Crystals of space group Pmm2: calculated density and minimum optical phonon frequency

The table below lists the density and minimum optical phonon frequency of 17 crystals of space group Pmm2, all calculated with MACE-MPA-0 in MACE.

```
crystal	density (g/cm³)	min. optical phonon at Γ (cm⁻¹)
FeCo2Ni4Cu	8.7	142.0
LiInSi2O6	4.3	133.4
NiIrSi2	10.1	108.5
Zr2TiNbSi8	4.8	78.7
TiAl4Co2Mo	5.4	74.9
Ga4As3P	4.8	73.5
MgZnPI	3.6	62.5
Al4Ni2CuIr	7.8	55.3
GaIn3SbN3	6.6	53.2
Zn3Ni3Sn2	8.5	43.5
Mg3CdTe3Se	4.1	37.1
Ti3TaSi3Ge	6.6	-61.9
Zr3Ti4MoSi8	5.1	-67.6
Ba3MgSn4O12	6.4	-76.4
BaSrHfPbO6	7.7	-95.4
WSnO5	6.2	-96.1
AuSn2PO6	6.9	-409.9
```

No crystal in the table exceeds NiIrSi2 in density, which reaches 10.1 g/cm³ there, and none falls below MgZnPI, at 3.6 g/cm³. In this set, the minimum optical phonon frequency does not follow the density in any recognisable way. The negative entries here are not frequencies below zero in any physical sense. They mark imaginary frequencies, which show that this form of the structure is unstable.